### Films with (11-20) faces: calculated mean nearest-neighbour distance and surface energy

We calculate the mean nearest-neighbour distance and surface energy of 11 films with (11-20) faces with PET-MAD-S 1.6 in UPET, and the table below gives the results.

| crystal | crystal structure | film | mean nearest-neighbour distance (Å) | surface energy (J/m²) |
|---|---|---|---|---|
| GaInN2(11-20) | P3m1 | 6.7 Å | 1.94 | 1.41 |
| GePbC(11-20) | P-3m1 | 5.8 Å | 2.00 | 0.96 |
| SnGeSiC(11-20) | R3m | 7.5 Å | 2.04 | 1.21 |
| GaInAsN(11-20) | R3m | 7.6 Å | 2.08 | 0.67 |
| In2AsN(11-20) | P3m1 | 3.9 Å | 2.18 | 0.32 |
| MgZnSeS(11-20) | P3m1 | 4.1 Å | 2.31 | 0.45 |
| Al2Ga2InAs5(11-20) | R3m | 4.0 Å | 2.42 | 0.57 |
| InCuSe2(11-20) | P3m1 | 6.1 Å | 2.44 | 0.36 |
| IrRu(11-20) | R-3m | 8.1 Å | 2.57 | 3.10 |
| ZrHf5(11-20) | P-6m2 | 6.3 Å | 3.05 | 2.08 |
| ThCd2(11-20) | P6/mmm | 7.5 Å | 3.07 | 1.16 |

ThCd2(11-20) has the largest mean nearest-neighbour distance in the table, 3.07 Å, and GaInN2(11-20) has the smallest mean nearest-neighbour distance, 1.94 Å. The mean nearest-neighbour distance does not follow the surface energy in any clear way in this set.